Point defects in crystals that contain mercury: distance to the site's neighbours and change in volume per atom

The table lists distance to the site's neighbours and change in volume per atom for 6 point defects in crystals that contain mercury. We compute every value with rVV10, running the unnamed code.

<table>
<tr><th>crystal</th><th>crystal structure</th><th>defect</th><th>mean distance to neighbours (Å)</th><th>change in volume (%)</th></tr>
<tr><td>HgSnTeSe</td><td>Pm</td><td>12.5% As, −1.6% biaxial strain in the (100) plane</td><td>2.96</td><td>0.306</td></tr>
<tr><td>Hg3Bi2S2Cl8</td><td>C2/m</td><td>16.7% Pb</td><td>2.89</td><td>-0.113</td></tr>
<tr><td>MgZn2Hg3O6</td><td>P3m1</td><td>Al-doped, cell of 36 atoms</td><td>1.83</td><td>-0.987</td></tr>
<tr><td>HgSe</td><td>P3_221</td><td>Mn-doped, cell of 24 atoms</td><td>2.53</td><td>-1.804</td></tr>
<tr><td>HgO</td><td>Pnma</td><td>12.5% Bi</td><td>2.30</td><td>-2.109</td></tr>
<tr><td>HgCN2</td><td>P2_1/c</td><td>12.5% Zn</td><td>2.01</td><td>-2.671</td></tr>
</table>

- If we compare any two crystals, the one with the larger distance to the site's neighbours most often has the larger change in volume per atom as well.
- Take HgO with 12.5% Bi and Al-doped MgZn2Hg3O6. The distance to the site's neighbours of HgO with 12.5% Bi is larger, 2.30 Å against 1.83 Å, but its change in volume per atom, -2.109 %, is smaller than that of Al-doped MgZn2Hg3O6, -0.987 %.
- The change in volume per atom runs from -2.671 % for HgCN2 with 12.5% Zn up to 0.306 % for HgSnTeSe with 12.5% As.